Calculated lattice parameter c, formation energy, lattice parameter b and volume per atom of crystals of space group Pmc2_1 that contain nitrogen

The following data cover 9 crystals of space group Pmc2_1 that contain nitrogen. For each crystal they give the lattice parameter c, formation energy, lattice parameter b and volume per atom, calculated with PET-MAD-S 1.6 in UPET.

```
crystal  c (Å)  formation energy (eV/atom)  b (Å)  volume per atom (Å³)
TaWN2    5.038                      -0.752   5.81                 10.44
GaAlN2   5.092                      -1.164   5.44                 10.90
ScGaN2   5.185                      -1.267   5.88                 12.81
InAlN2   5.367                      -0.851   5.77                 12.74
GaInN2   5.451                      -0.371   5.85                 13.33
Al2PN    5.647                      -0.961   6.08                 14.80
Ga2PN    5.770                      -0.413   6.10                 15.38
GaInAsN  5.980                      -0.266   6.58                 18.72
In2PN    6.304                      -0.150   6.66                 20.10
```

At 20.10 Å³, the volume per atom of In2PN is the largest in the set. At 10.44 Å³, that of TaWN2 is the smallest. Where the volume per atom is larger, the lattice parameter c is usually larger as well.

One exception concerns ScGaN2 and InAlN2. Of the two, ScGaN2 has the larger volume per atom, at 12.81 Å³ compared with 12.74 Å³. Its lattice parameter c of 5.185 Å is nevertheless smaller than the 5.367 Å found for InAlN2. Crystals that contain phosphorus number 3 in this table. Their mean volume per atom is 16.76 Å³, compared with 13.16 Å³ for the others. In the series Al2PN 14.80 Å³, Ga2PN 15.38 Å³, In2PN 20.10 Å³, one element moves down a group while the rest stays fixed. The volume per atom rises at every step.